Below are calculated electron affinity and band gap for 11 films with (010) faces. Method: r2SCAN+rVV10, program: VASP. The geometries used here were relaxed with r2SCAN first.

| crystal | crystal structure | film | electron affinity (eV) | band gap (eV) |
|---|---|---|---|---|
| ZrO2(010) | P2_1/c | 7.8 Å | 1.35 | 2.487 |
| Sc2HfGeO7(010) | Cm | 4.4 Å | 2.18 | 3.824 |
| YScInN3(010) | Imm2 | 4.7 Å | 2.23 | 1.721 |
| Bi2O3(010) | P2_1/c | 8.1 Å | 2.37 | 2.920 |
| MgCd2C3N6(010) | C2/m | 15.5 Å | 2.51 | 2.568 |
| LiHC2O2(010) | P-1 | 4.7 Å | 3.25 | 3.243 |
| BaAg2SnS4(010) | I222 | 10.7 Å | 4.06 | 1.559 |
| NbVO5(010) | Cm | 9.2 Å | 4.95 | 2.066 |
| SnSiO4(010) | P2_12_12 | 7.4 Å | 5.09 | 2.232 |
| ZrGeO4(010) | Cmmm | 10.0 Å | 6.02 | 1.179 |
| TiGeO4(010) | Cmmm | 9.6 Å | 6.67 | 1.126 |

There is a rough inverse trend. A larger band gap usually comes with a smaller electron affinity. Compare LiHC2O2(010) and ZrO2(010): LiHC2O2(010) has a band gap of 3.243 eV and ZrO2(010) one of 2.487 eV, so LiHC2O2(010) has the larger band gap. Its electron affinity is larger, though: 3.25 eV for LiHC2O2(010), 1.35 eV for ZrO2(010).